The table lists the minimum direct gap and effective electron mass of 7 crystals that contain potassium, calculated with PBEsol in GPAW. Before these calculations, we relax all crystal structures with r2SCAN. The mean atomic mass column derives from the formula of each crystal, not from the calculations.

```json
[
  {"crystal": "K2Te", "structure": "antifluorite", "minimum direct gap (eV)": 1.932, "mean atomic mass (u)": 68.6, "electron mass (mₑ)": 0.27},
  {"crystal": "K3I2Cl", "structure": "P-3m1", "minimum direct gap (eV)": 3.567, "mean atomic mass (u)": 67.8, "electron mass (mₑ)": 0.36},
  {"crystal": "K2PtC2", "structure": "P-3m1", "minimum direct gap (eV)": 0.967, "mean atomic mass (u)": 59.5, "electron mass (mₑ)": 0.26},
  {"crystal": "K5NaS3", "structure": "P-62m", "minimum direct gap (eV)": 1.399, "mean atomic mass (u)": 35.0, "electron mass (mₑ)": 0.30},
  {"crystal": "KPbBr3", "structure": "Pnma", "minimum direct gap (eV)": 3.218, "mean atomic mass (u)": 97.2, "electron mass (mₑ)": 0.60},
  {"crystal": "K2Sn2Se5", "structure": "C2/c", "minimum direct gap (eV)": 1.113, "mean atomic mass (u)": 78.9, "electron mass (mₑ)": 0.21},
  {"crystal": "K5NaTe3", "structure": "P-62m", "minimum direct gap (eV)": 1.081, "mean atomic mass (u)": 66.8, "electron mass (mₑ)": 0.24}
]
```

K2PtC2 marks the lower end of the minimum direct gap values with 0.967 eV, and K3I2Cl the upper end with 3.567 eV. Ranking the crystals by minimum direct gap and by effective electron mass gives broadly similar orders, with a larger minimum direct gap usually meaning a larger effective electron mass. K2Sn2Se5 departs from this tendency: its minimum direct gap is larger than that of K2PtC2 (1.113 eV against 0.967 eV), yet its effective electron mass is smaller (0.21 mₑ against 0.26 mₑ).